Table of point defects in crystals that contain arsenic with defect formation energy, maximum shift of a host atom and outward shift of the neighbours

What follows is a table of 9 point defects in crystals that contain arsenic. The defect formation energy, maximum shift of a host atom and outward shift of the neighbours in it were calculated at the SevenNet-0 level with SevenNet 0.13.0.

| crystal | crystal structure | defect | defect formation energy (eV) | max. shift of a host atom (Å) | mean outward shift of neighbours (Å) |
|---|---|---|---|---|---|
| Al3In2As5 | R3m | As vacancy (site 1 of 5), cell of 29 atoms | 3.4 | 0.7 | -0.33 |
| Ga4As3P | P-43m | P vacancy, cell of 31 atoms | 2.8 | 0.3 | -0.34 |
| NiAs2 | Pa-3 | Ni-on-As antisite, cell of 24 atoms | 1.6 | 1.2 | -0.28 |
| Al3As2P | I-4m2 | As-on-Al antisite (next to 4 As), cell of 30 atoms | 1.6 | 0.0 | 0.05 |
| Nb2AsC | P6_3/mmc | As vacancy, cell of 31 atoms | 1.5 | 0.1 | -0.01 |
| Ga2InAs3 | Pm | As-on-Ga antisite (site 1 of 4), cell of 24 atoms | 1.2 | 0.1 | 0.04 |
| Ti4AlAsC2 | P-6m2 | Al-on-As antisite, cell of 32 atoms | 0.5 | 0.1 | 0.05 |
| ScAs | rock salt | As vacancy, cell of 31 atoms | -0.1 | 0.1 | 0.13 |
| Ga2In3As5 | R3m | Ga-on-In antisite (site 2 of 3), cell of 30 atoms | -0.2 | 0.2 | -0.13 |

As a rough rule, crystals with a larger maximum shift of a host atom here tend to have a smaller outward shift of the neighbours, though not in every case. For the Ni-on-As antisite in NiAs2 and the P vacancy in Ga4As3P, the maximum shift of a host atom is 1.2 Å and 0.3 Å, and the outward shift of the neighbours is -0.28 Å and -0.34 Å. Here the crystal with the larger maximum shift of a host atom has the larger outward shift of the neighbours, against the tendency. If you sort by outward shift of the neighbours, the As vacancy in ScAs comes out on top with 0.13 Å and the P vacancy in Ga4As3P at the bottom with -0.34 Å. The defect energies are for neutral defects, with atoms taken from or given to the pure elements.